In this exercise we examine 11 crystals of space group P4/nmm that contain germanium. The table reports their elastic constant C12, lattice parameter a and elastic constant C13, each calculated with PET-OMAD-S as implemented in UPET.

| crystal | C12 (GPa) | a (Å) | C13 (GPa) |
|---|---|---|---|
| NaBe2Ge2 | 45.57 | 3.8694 | 32.4 |
| LiBe2GeSn | 58.70 | 3.8607 | 33.1 |
| LiBe2CdGe | 71.78 | 3.6357 | 40.2 |
| CaZn2Ge2 | 54.92 | 4.2079 | 42.6 |
| HfGeSe | 89.07 | 3.6738 | 70.5 |
| HfGeTe | 76.55 | 3.8437 | 71.1 |
| HfGeS | 106.39 | 3.5858 | 72.9 |
| TiPdGe | 141.36 | 3.7198 | 96.4 |
| VPdGe | 187.72 | 3.6275 | 107.3 |
| TaPdGe | 148.47 | 3.8446 | 109.2 |
| PdIrGe | 137.48 | 3.8753 | 165.1 |

The elastic constant C12 is highest for VPdGe, which reaches 187.72 GPa, and lowest for NaBe2Ge2, which has 45.57 GPa. In most cases, the crystals whose elastic constant C13 is higher are also those whose elastic constant C12 is higher. Consider, as a counterexample, PdIrGe and VPdGe. The elastic constant C13 is 165.1 GPa for PdIrGe and 107.3 GPa for VPdGe, whereas the elastic constant C12 is 137.48 GPa and 187.72 GPa, so the elastic constant C12 of PdIrGe is lower despite its higher elastic constant C13.